For 15 crystals that contain lithium, we calculated the band gap, shear modulus and bulk modulus with PBE, using the unnamed plane-wave code. The results are collected in the table that follows.

| crystal | band gap (eV) | shear modulus (GPa) | bulk modulus (GPa) |
|---|---|---|---|
| NaLiH4Cl2O2 (Cmcm) | 5.1 | 11.50 | 20.98 |
| Li2GaPt (F-43m) | 0.0 | 32.49 | 82.63 |
| NaLi5MnCl8 (Immm) | 2.3 | 14.44 | 25.78 |
| Li4GaBSb2 (R-3m) | 0.0 | 22.75 | 35.91 |
| LiLaZrTiO6 (P2/m) | 2.0 | 93.44 | 154.58 |
| Na3LiO2 (Ibam) | 0.8 | 10.31 | 34.81 |
| Li2MgHg (P4/mmm) | 0.0 | 16.36 | 30.31 |
| Li2In (Cmcm) | 0.0 | 18.24 | 28.77 |
| Na3Li5Se4 (P-43m) | 2.7 | 10.18 | 29.06 |
| NaLi3H8Cl4O4 (C2/m) | 5.2 | 12.36 | 23.58 |
| Na2LiTlTe3 (P4/mmm) | 0.0 | 6.78 | 22.79 |
| Ca4LiGaAs4 (Cm) | 0.2 | 26.24 | 42.25 |
| SrLiN (P4_2/mmc) | 0.3 | 28.21 | 54.26 |
| Li2InPt (F-43m) | 0.0 | 21.15 | 72.49 |
| NaLi2Cu3Cl6 (P31m) | 1.3 | 8.31 | 31.83 |

Of all the crystals in the table, LiLaZrTiO6 has the highest shear modulus, at 93.44 GPa, and Na2LiTlTe3 has the lowest, at 6.78 GPa. As a rule of thumb, the shear modulus follows the bulk modulus here. A crystal whose bulk modulus is higher mostly has a shear modulus that is higher.

Compare Na3LiO2 and Li2In: the bulk modulus is higher for Na3LiO2 (34.81 GPa, against 28.77 GPa), while the shear modulus is lower (10.31 GPa, against 18.24 GPa). NaLi2Cu3Cl6 and NaLi5MnCl8 also go against the trend. Although NaLi2Cu3Cl6 has the higher bulk modulus of the two (31.83 GPa versus 25.78 GPa), the shear modulus of NaLi2Cu3Cl6 is lower: 8.31 GPa, compared with 14.44 GPa for NaLi5MnCl8.

These results say nothing about whether each crystal can be made in practice, and some of the crystals exist only as calculated structures.